The table lists the density of states near the Fermi level and Fermi velocity of 8 crystals that contain iridium. All values were calculated with revPBE in FLEUR. The crystal structures had been relaxed with PBEsol before these calculations.

| crystal | DOS within 0.2 eV of the Fermi level (states/eV per atom) | mean Fermi velocity (×10⁵ m/s) |
|---|---|---|
| AlFe2Ir (P4/mmm) | 0.91 | 2.460 |
| NiPtIrRu (Pmmm) | 1.60 | 2.966 |
| FeCoPdIr (Pmmm) | 1.08 | 3.122 |
| Al2RhIr (P4/mmm) | 0.29 | 4.534 |
| CoIrRuW (Pmmm) | 0.51 | 4.751 |
| PtIrW2 (Pmm2) | 0.47 | 5.545 |
| IrSn (NiAs type) | 0.38 | 8.168 |
| PtIrSi (half-Heusler) | 0.29 | 10.570 |

The table shows an inverse link. A higher density of states near the Fermi level mostly comes with a lower Fermi velocity. Compare PtIrW2 with Al2RhIr. The density of states near the Fermi level is higher for PtIrW2 (0.47 states/eV per atom) than for Al2RhIr (0.29 states/eV per atom). Still, the Fermi velocity of PtIrW2 is higher, at 5.545 ×10⁵ m/s against 4.534 ×10⁵ m/s. At the top of the range in Fermi velocity stands PtIrSi, with 10.570 ×10⁵ m/s. At the bottom stands AlFe2Ir, with 2.460 ×10⁵ m/s.